# Results for crystals of space group Cmcm: formation energy and effective electron mass

For 9 crystals of space group Cmcm, the formation energy and effective electron mass were calculated with r2SCAN+rVV10 in VASP. The results are given below. Unlike the other columns, the mean atomic mass follows from the formula alone.

```
crystal	formation energy (eV/atom)	mean atomic mass (u)	electron mass (mₑ)
GaIn2N3	-0.1686	56.9	0.080
InB2N3	-0.5097	29.7	0.486
ZnS	-0.6360	48.7	0.499
B3PN2	-0.7076	15.2	0.613
GaB2N3	-0.8420	22.2	0.520
Pb3SeO6	-1.1543	79.7	0.572
Pb3TeO6	-1.1658	84.5	0.540
Ge3SO6	-1.2749	34.6	0.765
Sn3SO6	-1.4859	48.4	1.393
```

Crystals with a larger effective electron mass tend to have a lower formation energy, though not without exception. B3PN2 is an exception to this: its effective electron mass is larger than that of Pb3TeO6 (0.613 mₑ against 0.540 mₑ), yet its formation energy is higher (-0.7076 eV/atom against -1.1658 eV/atom). Across the table, Sn3SO6 is at the top end of the effective electron mass range with 1.393 mₑ, and GaIn2N3 is at the bottom end with 0.080 mₑ.